Below are 9 crystals of space group P2/m. For each one the table gives the shear modulus and maximum zone-centre phonon frequency without LO shift, as calculated with PBE in the unnamed plane-wave code.

| crystal | shear modulus (GPa) | max. phonon at Γ, no LO shift (cm⁻¹) |
|---|---|---|
| LiLaZrTiO6 | 93 | 761.7 |
| HfW3O8 | 111 | 728.7 |
| ScAlIn2N4 | 106 | 616.5 |
| NbVW2 | 77 | 274.7 |
| ReW3 | 146 | 208.7 |
| Ge4Te2SeS | 42 | 171.6 |
| Pb4Te2SeS | 26 | 148.1 |
| BaCaCd4Sb4 | 18 | 146.1 |
| Sn4Te2SeS | 28 | 143.8 |

In most cases, the crystals with a higher maximum zone-centre phonon frequency without LO shift also show a higher shear modulus. Exceptions exist. Take LiLaZrTiO6: its maximum zone-centre phonon frequency without LO shift, 761.7 cm⁻¹, is higher than that of ReW3, 208.7 cm⁻¹. Yet its shear modulus, 93 GPa, is lower than that of ReW3, 146 GPa. The series Ge4Te2SeS 171.6 cm⁻¹, Sn4Te2SeS 143.8 cm⁻¹, Pb4Te2SeS 148.1 cm⁻¹ swaps a single element for the next one down the same group, and the maximum zone-centre phonon frequency without LO shift goes up at some steps and down at others.